**A comparison of mean nearest-neighbour distance and surface energy across films that contain zinc**

This table collects calculated mean nearest-neighbour distance and surface energy for 14 films that contain zinc. The calculations were carried out in LAMMPS with Stillinger-Weber.

\begin{tabular}{lrrrr}
\hline
crystal & crystal structure & film & mean nearest-neighbour distance (Å) & surface energy (J/m²) \\
\hline
ZnCd2S3(100) & C2 & 6.0 Å & 2.416 & 1.00 \\
ZnS(110) & zinc blende & 5.7 Å & 2.339 & 1.19 \\
ZnCd3Se2S2(010) & Cm & 10.3 Å & 2.469 & 0.88 \\
ZnCdSe2(11-20) & R3m & 8.3 Å & 2.494 & 0.83 \\
Zn2Cd2Te3Se(11-20) & R3m & 11.1 Å & 2.636 & 0.68 \\
Zn3TeSeS(11-20) & P3m1 & 8.2 Å & 2.439 & 0.84 \\
Zn4CdSeS4(11-20) & R3m & 7.9 Å & 2.372 & 1.03 \\
Zn3CdHg2Se6(010) & Cm & 19.0 Å & 2.496 & 0.69 \\
Zn2SeS(11-20) & P3m1 & 9.7 Å & 2.383 & 1.04 \\
ZnTe(10-10) & wurtzite & 11.3 Å & 2.642 & 0.62 \\
Zn5HgTe6(010) & Cm & 6.5 Å & 2.655 & 0.70 \\
ZnSe(10-10) & wurtzite & 14.0 Å & 2.454 & 0.82 \\
Zn2CdS3(100) & Cmc2\_1 & 17.8 Å & 2.375 & 1.13 \\
Zn3SeS2(010) & Imm2 & 5.8 Å & 2.374 & 1.14 \\
\hline
\end{tabular}

- There is a general tendency for the surface energy to be lower where the mean nearest-neighbour distance is larger.
- One exception concerns Zn5HgTe6(010) and Zn2Cd2Te3Se(11-20). The mean nearest-neighbour distance is larger for Zn5HgTe6(010) (2.655 Å) than for Zn2Cd2Te3Se(11-20) (2.636 Å), while the surface energy of Zn5HgTe6(010), at 0.70 J/m², is higher than that of Zn2Cd2Te3Se(11-20), at 0.68 J/m².
- Likewise, Zn2CdS3(100) has a larger mean nearest-neighbour distance than Zn4CdSeS4(11-20) (2.375 Å and 2.372 Å respectively), but the surface energy of Zn2CdS3(100) is higher, with 1.13 J/m² against 1.03 J/m².